Crystals of space group P4/mmm: product of resistivity and mean free path and mean nearest-neighbour distance

This table contains calculated values of product of resistivity and mean free path and mean nearest-neighbour distance for 14 crystals of space group P4/mmm. All calculations were done in SIESTA using PBE.

```json
[
  {"crystal": "CaLa", "resistivity × mean free path (×10⁻¹⁶ Ω m²)": 13.7, "mean nearest-neighbour distance (Å)": 3.70},
  {"crystal": "InSn", "resistivity × mean free path (×10⁻¹⁶ Ω m²)": 7.3, "mean nearest-neighbour distance (Å)": 3.32},
  {"crystal": "AlIn", "resistivity × mean free path (×10⁻¹⁶ Ω m²)": 6.0, "mean nearest-neighbour distance (Å)": 3.13},
  {"crystal": "AuPt", "resistivity × mean free path (×10⁻¹⁶ Ω m²)": 8.1, "mean nearest-neighbour distance (Å)": 2.83},
  {"crystal": "NbIr", "resistivity × mean free path (×10⁻¹⁶ Ω m²)": 5.9, "mean nearest-neighbour distance (Å)": 2.81},
  {"crystal": "AgPt", "resistivity × mean free path (×10⁻¹⁶ Ω m²)": 8.8, "mean nearest-neighbour distance (Å)": 2.79},
  {"crystal": "PdPt", "resistivity × mean free path (×10⁻¹⁶ Ω m²)": 4.3, "mean nearest-neighbour distance (Å)": 2.79},
  {"crystal": "PdRh", "resistivity × mean free path (×10⁻¹⁶ Ω m²)": 4.3, "mean nearest-neighbour distance (Å)": 2.74},
  {"crystal": "RhIr", "resistivity × mean free path (×10⁻¹⁶ Ω m²)": 3.7, "mean nearest-neighbour distance (Å)": 2.72},
  {"crystal": "ZnPt", "resistivity × mean free path (×10⁻¹⁶ Ω m²)": 10.9, "mean nearest-neighbour distance (Å)": 2.69},
  {"crystal": "CuIr", "resistivity × mean free path (×10⁻¹⁶ Ω m²)": 4.5, "mean nearest-neighbour distance (Å)": 2.66},
  {"crystal": "CoTc", "resistivity × mean free path (×10⁻¹⁶ Ω m²)": 4.8, "mean nearest-neighbour distance (Å)": 2.58},
  {"crystal": "ZnNi", "resistivity × mean free path (×10⁻¹⁶ Ω m²)": 10.0, "mean nearest-neighbour distance (Å)": 2.51},
  {"crystal": "CaCuO2", "resistivity × mean free path (×10⁻¹⁶ Ω m²)": 18.9, "mean nearest-neighbour distance (Å)": 2.09}
]
```

No clear relation between the product of resistivity and mean free path and the mean nearest-neighbour distance can be seen in this table. CaCuO2 has the largest product of resistivity and mean free path (18.9 ×10⁻¹⁶ Ω m²) and RhIr the smallest (3.7 ×10⁻¹⁶ Ω m²).